Table of volume per atom, elastic constant C12 and elastic constant C13: crystals that contain fluorine

Calculated with PBEsol in Quantum ESPRESSO 7.5, the volume per atom, elastic constant C12 and elastic constant C13 of 9 crystals that contain fluorine are listed here.

| crystal | structure | volume per atom (Å³) | C12 (GPa) | C13 (GPa) |
|---|---|---|---|---|
| ZnCd2F6 | P-3m1 | 12.2 | 94.3 | 102.7 |
| ZnF2 | rutile | 11.6 | 100.0 | 95.6 |
| Cd2HgF6 | P-3m1 | 13.5 | 84.7 | 94.4 |
| BaCdF4 | R-3m | 16.2 | 76.4 | 66.5 |
| BaLiTeF | P4/nmm | 24.0 | 18.3 | 29.4 |
| SrIF | P6_3/mmc | 25.3 | 39.0 | 19.7 |
| MgF2 | P6_3/mmc | 13.1 | 72.5 | 16.1 |
| KHF2 | I4/mcm | 13.3 | 25.2 | 15.1 |
| LiPF6 | R-3 | 11.1 | −1.6 | 12.4 |

Volume per atom ranges from 11.1 Å³ for LiPF6 to 25.3 Å³ for SrIF. In these data, volume per atom does not follow elastic constant C12 in any clear way.